# Tabulated substitution energy, distance to the site's neighbours and change in volume per atom for point defects in crystals that contain scandium

Here we turn to 21 point defects in crystals that contain scandium. Their substitution energy, distance to the site's neighbours and change in volume per atom, as listed in the table, come from calculations with PET-MAD-S 1.6 performed in UPET 0.3.1.

\begin{tabular}{lrrrrr}
\hline
crystal & crystal structure & defect & substitution energy (eV) & mean distance to neighbours (Å) & change in volume (\%) \\
\hline
YSc2InN4 & I4/mmm & Ca-doped, cell of 32 atoms & 2.240 & 2.4484 & 1.2 \\
Sc & fcc & Ta-doped, cell of 27 atoms & 0.734 & 3.1915 & -1.9 \\
Sc2GaInO6 & R3 & Sn-doped, cell of 40 atoms & 1.187 & 2.0804 & 1.5 \\
Sc2AlSi2 & P4/mbm & Ge-doped, cell of 30 atoms & 0.707 & 2.6524 & 0.1 \\
ScNbIr6B & F-43m & Sn-doped, cell of 36 atoms & 1.423 & 2.8805 & 0.5 \\
YSc5N6 & P2/m & Al-doped, cell of 24 atoms & 2.287 & 2.1614 & -1.9 \\
Sc5Si3 & P6\_3/mcm & Zr-doped, cell of 48 atoms & 0.133 & 2.8448 & 0.0 \\
ScIr2 & cubic Laves & Y-doped, cell of 24 atoms & -0.193 & 3.1367 & 1.1 \\
ScInN2 & R-3m & Al-doped, cell of 28 atoms & 2.426 & 2.1430 & -1.7 \\
ScAlN2 & R-3m & Pb-doped, +2\% biaxial strain in the (0001) plane, cell of 32 atoms & 7.642 & 2.2766 & 1.2 \\
Sc4C3 & I-43d & Ag-doped, cell of 28 atoms & 3.882 & 2.3453 & -0.4 \\
ScInCu & P6\_3/mmc & Y-doped, cell of 36 atoms & -0.070 & 3.1604 & 1.4 \\
ScB2 & P6/mmm & Lu-doped, cell of 54 atoms & 0.509 & 2.5549 & 0.6 \\
Sc5AlN6 & C2/m & In-doped, cell of 24 atoms & 4.765 & 2.2655 & 1.2 \\
Sc3InN4 & Cmmm & Mg-doped, cell of 32 atoms & -1.758 & 2.2756 & -1.2 \\
Sc2C & CdI2 type & W-doped, cell of 27 atoms & 0.787 & 2.0115 & -2.6 \\
ScAlAs2 & R-3m & Sn-doped, cell of 28 atoms & 1.083 & 2.7689 & 2.0 \\
ScHf3Al12 & P4mm & In-doped, cell of 32 atoms & 0.367 & 2.9618 & 1.2 \\
ScVO4 & I4\_1/amd & Ta-doped, cell of 36 atoms & -0.701 & 1.8326 & 1.9 \\
ScAl & CsCl type & Ti-doped, cell of 32 atoms & 0.598 & 2.8353 & -1.1 \\
ScCuSi & P-62m & In-doped, cell of 27 atoms & 0.859 & 2.7085 & 2.4 \\
\hline
\end{tabular}

The distance to the site's neighbours gives little indication of the change in volume per atom here. A close match in distance to the site's neighbours does not guarantee a similar change in volume per atom. For In-doped Sc5AlN6 and Mg-doped Sc3InN4, the distance to the site's neighbours is 2.2655 Å and 2.2756 Å, whereas the change in volume per atom is 1.2 % and −1.2 %.

Here the defects carry no charge, and the energies assume that atoms are exchanged with the pure elements.